Computed maximum zone-centre phonon frequency without LO shift, minimum optical phonon frequency and volume per atom of crystals that contain aluminium

For 12 crystals that contain aluminium I computed maximum zone-centre phonon frequency without LO shift, minimum optical phonon frequency and volume per atom at the optB88-vdW level in CP2K 2026.2. The table gives the values.

| crystal | structure | max. phonon at Γ, no LO shift (cm⁻¹) | min. optical phonon at Γ (cm⁻¹) | volume per atom (Å³) |
|---|---|---|---|---|
| Al2PN | P3m1 | 630.42 | 153.5 | 15.3 |
| AlWS4 | Cmmm | 430.99 | -128.8 | 19.3 |
| Al2SbAs | R3m | 345.88 | 62.1 | 26.8 |
| TiAl2 | Cmmm | 335.42 | 205.1 | 16.0 |
| AlTc2 | I4/mmm | 326.04 | 253.5 | 14.3 |
| Al3Pd2 | P-3m1 | 318.34 | 128.6 | 16.3 |
| BaAl4 | I4/mmm | 315.18 | 65.7 | 24.1 |
| AlIn2Sb2P | I-4m2 | 314.85 | 51.6 | 31.1 |
| Cs2AlAgCl6 | Fm-3m | 303.15 | 58.5 | 26.9 |
| AlCu | WC type | 283.76 | 182.0 | 14.0 |
| Al2Ge2Te5 | P-3m1 | 278.68 | -74.2 | 28.6 |
| SrAl2 | cubic Laves | 273.49 | 129.4 | 23.8 |

Sorting by volume per atom shows a tendency: the crystals with a larger volume per atom mostly have a lower minimum optical phonon frequency. This does not hold for Al2SbAs and AlWS4. Although Al2SbAs has the larger volume per atom (26.8 Å³ against 19.3 Å³), its minimum optical phonon frequency of 62.1 cm⁻¹ is higher than that of AlWS4, -128.8 cm⁻¹.

Where the phonon table shows a negative frequency, the mode is in fact imaginary. This tells me the structure cannot remain stable in this form.